### Computed formation energy and net spin moment per atom outside the frozen 4f shells for crystals of four elements

The table collects the calculated formation energy and net spin moment per atom outside the frozen 4f shells of 7 crystals of four elements, obtained with PBE+U as implemented in VASP. No calculation is required for the mean atomic mass, which is determined by the formula.

| crystal | structure | formation energy (eV/atom) | mean atomic mass (u) | net moment per atom, without frozen 4f (μB) |
|---|---|---|---|---|
| RbTmCoF6 | Imma | −3.453 | 47.48 | 0.00 |
| GdTmMnB2 | Pnma | −0.059 | 80.55 | 1.30 |
| Tb2MnNiO6 | P2_1/c | −2.862 | 52.75 | 0.50 |
| NdCrSO6 | P-31c | −2.362 | 36.03 | 0.33 |
| NdMn5Cu2O12 | Immm | −1.979 | 36.90 | 1.00 |
| NdHoNi2O6 | P4/mmm | −2.321 | 52.25 | 0.20 |
| Ba5TbV4O15 | P1 | −3.009 | 51.57 | 0.12 |

Crystals with a higher formation energy tend to have a larger net spin moment per atom outside the frozen 4f shells as well. The tendency does not hold for NdHoNi2O6 and Tb2MnNiO6. With a formation energy of −2.321 eV/atom, NdHoNi2O6 exceeds Tb2MnNiO6 (−2.862 eV/atom), but its net spin moment per atom outside the frozen 4f shells, 0.20 μB, is smaller than that of Tb2MnNiO6, 0.50 μB. Averaged over the 3 crystals that contain manganese, the formation energy is −1.633 eV/atom. For the other crystals, the average is −2.786 eV/atom.